This table holds calculated density and mean nearest-neighbour distance for 14 crystals of space group P4/nmm. The method is LDA, and the program is VASP 6.6.1. Unlike the other columns, the mean atomic mass is taken from the formula alone.

```
crystal  density (g/cm³)  mean nearest-neighbour distance (Å)  mean atomic mass (u)
LiNiBC              3.52                               1.7470                  22.1
CoNiSi4             5.10                               2.2805                  38.3
LaNiBN              7.46                               1.8636                  55.6
YFeAsO              6.74                               2.2404                  58.9
Mn2As               8.40                               2.3359                  61.6
ZnSe                5.74                               2.4815                  72.2
CuBiSO              8.72                               2.3231                  80.1
LaZnSbO             7.07                               2.5258                  85.5
CdHgO2             10.80                               2.3312                  86.2
BaCuTeF             6.79                               2.6061                  86.9
CuBiSeO             9.26                               2.3832                  91.9
BaCdSbF             6.76                               2.7514                  97.6
CuBiTeO             9.29                               2.4655                 104.0
TiTa2N             12.98                               2.1965                 105.9
```

The density ranges from 3.52 g/cm³ for LiNiBC up to 12.98 g/cm³ for TiTa2N. Crystals with a higher mean atomic mass mostly have a higher density too. Compare BaCdSbF and CuBiSO. The mean atomic mass of BaCdSbF is higher, 97.6 u against 80.1 u, but its density is lower: 6.76 g/cm³ against 8.72 g/cm³. Why is BaCdSbF less dense than CuBiSO when its atoms are heavier? Density is mean atomic mass divided by volume per atom, and the volume per atom of BaCdSbF is 23.975 Å³, against 15.260 Å³ for CuBiSO. That larger volume decides it. Same mean atomic mass within a small margin, 86.2 u for CdHgO2 and 86.9 u for BaCuTeF, but a clear gap in density: 10.80 g/cm³ and 6.79 g/cm³.